Point defects in crystals that contain germanium: calculated maximum shift of a host atom and outward shift of the neighbours

We calculated the maximum shift of a host atom and outward shift of the neighbours of 9 point defects in crystals that contain germanium using GFN1-xTB as implemented in tblite, and the results are collected in the following table.

| crystal | crystal structure | defect | max. shift of a host atom (Å) | mean outward shift of neighbours (Å) |
|---|---|---|---|---|
| Si6GeSn | P-42m | Sn-on-Si antisite (next to 1 Ge, 2 Si and 1 Sn), cell of 32 atoms | 0.200 | 0.19 |
| SiGe | zinc blende | Si-on-Ge antisite, cell of 32 atoms | 0.047 | −0.05 |
| Si3Ge4Sn | P3m1 | Ge vacancy (site 4 of 4), cell of 31 atoms | 0.247 | −0.08 |
| SiGe7 | R3m | Ge vacancy (site 1 of 3), +1.6% biaxial strain in the (111) plane, cell of 31 atoms | 0.173 | −0.09 |
| Si5Ge6Sn | Pm | Si vacancy (site 5 of 5), cell of 23 atoms | 0.182 | −0.11 |
| SiGe2 | C2/m | Ge vacancy (next to 2 Ge and 2 Si), +0.5% biaxial strain in the (001) plane, cell of 35 atoms | 0.274 | −0.19 |
| Si5Ge5SnC | Pm | C-on-Ge antisite (site 1 of 5), cell of 24 atoms | 0.580 | −0.26 |
| Si2GeSn | Pmm2 | Sn vacancy, +2% biaxial strain in the (001) plane, cell of 31 atoms | 0.647 | −0.44 |
| SiGe2Sn | R3m | Ge vacancy (next to 3 Si and 1 Sn), cell of 27 atoms | 2.099 | −0.52 |

The outward shift of the neighbours is largest for the Sn-on-Si antisite in Si6GeSn (0.19 Å) and smallest for the Ge vacancy in SiGe2Sn (−0.52 Å). A smaller maximum shift of a host atom is mostly found in crystals whose outward shift of the neighbours is larger. Not all pairs follow the trend. For the Sn-on-Si antisite in Si6GeSn, the outward shift of the neighbours is larger than for the Ge vacancy in SiGe7 (0.19 Å against −0.09 Å), while the maximum shift of a host atom of the Sn-on-Si antisite in Si6GeSn (0.200 Å) is larger than that of the Ge vacancy in SiGe7 (0.173 Å).